Calculations with UPET 0.3.1 at the PET-MAD-S 1.6 level yielded the volume per atom and density reported below for 12 crystals of space group Pm-3m.

```
crystal      volume per atom (Å³)  density (g/cm³)
K3IO                         29.6             2.92
Li4Mg8Ga3Ag                  18.0             3.11
Ca3SbN                       22.7             3.74
Ca3SnO                       22.4             3.78
Sr3AsN                       26.2             4.45
Mg3CdO4                      10.6             4.90
Sc3InN                       17.7             4.96
Ti4CN3                        9.7             5.25
Te                           32.4             6.53
CaCd3O4                      13.2             6.95
Pb4Te3S                      33.2             7.77
ZrNb3N4                      11.1             7.94
```

Within this table, the volume per atom and the density show no clear relation to each other. Density follows directly from the mean atomic mass and the volume per atom: dividing the former, in u, by the latter, in Å³, and multiplying by 1.6605 yields the density in g/cm³. Among the crystals in the table, Pb4Te3S has the largest volume per atom (33.2 Å³), whereas Ti4CN3 has the smallest (9.7 Å³).